Calculated layer spacing, minimum direct gap and mean nearest-neighbour distance of sheets that contain lead

Below are 9 sheets that contain lead with their layer spacing, minimum direct gap and mean nearest-neighbour distance. Each value was computed in VASP at the PBE+D3(BJ) level.

| crystal | form | layer spacing (Å) | minimum direct gap (eV) | mean nearest-neighbour distance (Å) |
|---|---|---|---|---|
| PbI2 | parallel, I over a deeper I | 7.0072 | 2.5 | 3.242 |
| SnPb3I8 | 2 layers | 7.0686 | 2.2 | 3.221 |
| SrPbI2Br2 | 2 layers | 6.8104 | 3.0 | 3.118 |
| MgPb3I8 | 2 layers | 6.9586 | 2.6 | 3.105 |
| SnPbI6 | 2 layers | 6.6119 | 0.8 | 2.945 |
| CdPb3O4 | 2 layers | 8.9378 | 1.6 | 2.308 |
| SnPbO2 | 3 layers | 4.9859 | 1.7 | 2.279 |
| Sn3PbO4 | 3 layers | 4.9131 | 0.5 | 2.242 |
| MgPbO2 | 2 layers | 4.4539 | 2.4 | 2.098 |

- A larger layer spacing usually goes with a larger mean nearest-neighbour distance in this table.
- Not all pairs follow the trend. CdPb3O4 has a larger layer spacing than SrPbI2Br2 (8.9378 Å vs. 6.8104 Å). Its mean nearest-neighbour distance is smaller, though: 2.308 Å vs. 3.118 Å.
- The mean nearest-neighbour distance spans from 2.098 Å for MgPbO2 to 3.242 Å for PbI2.